# On the density and lattice parameter a of crystals with the bcc structure

The table lists the density and lattice parameter a of 16 crystals with the bcc structure, calculated with PBE+D4 in VASP 6.6.1.

```
crystal  density (g/cm³)  a (Å)
C                   2.98  2.375
Fe                  8.41  2.804
Pd                 11.79  3.107
S                   3.54  3.111
Pt                 21.10  3.131
Mo                 10.31  3.139
W                  19.28  3.162
Au                 18.80  3.265
Nb                  8.63  3.294
Hf                 13.53  3.525
Cd                  8.48  3.530
Sc                  3.09  3.641
Sn                  7.51  3.744
Pb                 11.41  3.921
Tm                  8.36  4.063
Ca                  1.64  4.333
```

The lattice parameter a does not follow the density in any recognisable way within this table. For Fe and Tm, the density is almost the same (8.41 g/cm³ and 8.36 g/cm³), while the lattice parameter a is 2.804 Å for the first and 4.063 Å for the second. The highest density in the table belongs to Pt, the lowest density to Ca.